For 13 crystals of space group P3m1, the elastic constant C11 and elastic constant C44 were calculated with PET-OMAD-S in UPET and are given in the table.

| crystal | C11 (GPa) | C44 (GPa) |
|---|---|---|
| Mg3Zn3TeS5 | 89 | 16.51 |
| HfTiRuN3 | 500 | 159.62 |
| CaAlSiH | 143 | 40.67 |
| Al2InB3N6 | 331 | 104.84 |
| Mg3Sn3SeS5 | 97 | 46.39 |
| Hf2NbC2N | 465 | 193.37 |
| GeSn | 80 | 19.76 |
| HfMo2CN2 | 461 | 96.28 |
| B3SbAsP | 268 | 85.77 |
| Si2Ge3C | 152 | 47.57 |
| Mg3ZnHg2S6 | 82 | 14.38 |
| AlIn2BiP2 | 75 | 12.14 |
| Al2Ga2SbP3 | 114 | 28.97 |

Where the elastic constant C11 is higher, the elastic constant C44 is usually higher too. Mg3Zn3TeS5 does not follow this tendency. Compared with GeSn, it has the higher elastic constant C11 (89 GPa against 80 GPa), but the lower elastic constant C44 (16.51 GPa against 19.76 GPa).